# Computed data for crystals that contain silicon: densities

We calculated the densities of 15 crystals that contain silicon with PBE in VASP 6.6.1. The table collects the results. Mean atomic masses are obtained from the formulas alone and are not results of the calculations.

```
crystal    structure  density (g/cm³)  mean atomic mass (u)
TaSi2      CdI2 type            8.462                    79
TiTa3Si8        C222            7.745                    68
Co2Si          P-62m            7.175                    49
HfSi3     Cu3Au type            6.965                    66
Tl2Si3          R-3m            6.897                    99
Si3Bi         P6/mmm            5.631                    73
RuSiGe3        P-6m2            5.401                    69
V2SiN2        P4/mmm            4.369                    32
Si2Br         P6/mmm            3.306                    45
KSi3I           P4mm            3.190                    50
Si5S            Pmma            3.023                    29
Si4B           Im-3m            2.965                    25
Si7C              Pm            2.470                    26
Si4P           Pm-3m            2.441                    29
Ca3Si2N        P-4m2            2.353                    32
```

TaSi2 has the highest density in the table (8.462 g/cm³), and Ca3Si2N has the lowest density (2.353 g/cm³). The crystals with a higher density mostly also have a higher mean atomic mass.

Against this tendency, Co2Si has a higher density than RuSiGe3 (7.175 g/cm³ and 5.401 g/cm³) and still a lower mean atomic mass (49 u and 69 u). With a volume per atom of 21.34 Å³ against 11.26 Å³ for Co2Si, RuSiGe3 has the lower density even though its atoms are heavier. The same holds for TiTa3Si8 and Tl2Si3: although the density of TiTa3Si8 (7.745 g/cm³) is higher than that of Tl2Si3 (6.897 g/cm³), the mean atomic mass of TiTa3Si8 (68 u) is lower than that of Tl2Si3 (99 u). Tl2Si3 is less dense than TiTa3Si8 despite its heavier atoms because they take up more room, 23.74 Å³ per atom against 14.57 Å³. With almost equal density (6.965 g/cm³ vs. 6.897 g/cm³), HfSi3 and Tl2Si3 still differ clearly in mean atomic mass (66 u vs. 99 u).